# A survey of volume per atom, density and formation energy in crystals of space group P-6

For 8 crystals of space group P-6, the volume per atom, density and formation energy were calculated with r2SCAN+rVV10, using VASP 6.6.1. The results are collected in the table that follows. The column for mean atomic mass stands apart from the others, since it is obtained from the formula alone.

```
crystal     volume per atom (Å³)  density (g/cm³)  mean atomic mass (u)  formation energy (eV/atom)
Y3Al3NiPd2                  19.2            5.962                 68.80                      −0.798
Y3Al3Ni2Pd                  18.5            5.703                 63.50                      −0.720
Ta2VP3                      16.8            8.314                 84.29                      −0.373
Ta2VC3                      11.1           11.148                 74.81                      −0.116
TaVC2                       10.9            9.762                 63.98                      −0.095
Ta3V2CrC6                   10.8            9.824                 64.07                      −0.035
Ta2VN3                      10.7           11.808                 75.81                      −1.336
TaCrC2                      10.5           10.140                 64.24                       0.159
```

As a rule, though not without exceptions, the volume per atom falls as the density rises. The tendency does not hold everywhere. For Ta2VC3, the density is 11.148 g/cm³, above the 9.824 g/cm³ of Ta3V2CrC6, but the volume per atom of Ta2VC3, 11.1 Å³, is larger than that of Ta3V2CrC6, 10.8 Å³. It may seem surprising that Ta2VC3 is denser than Ta3V2CrC6 despite its atoms occupying more space. The explanation lies in the mass of those atoms: 74.81 u on average for Ta2VC3, against 64.07 u for Ta3V2CrC6. The largest volume per atom in the table belongs to Y3Al3NiPd2 (19.2 Å³), the smallest to TaCrC2 (10.5 Å³). For the 4 members of the table that contain carbon, the mean volume per atom comes to 10.8 Å³. The other crystals reach a mean of 16.3 Å³.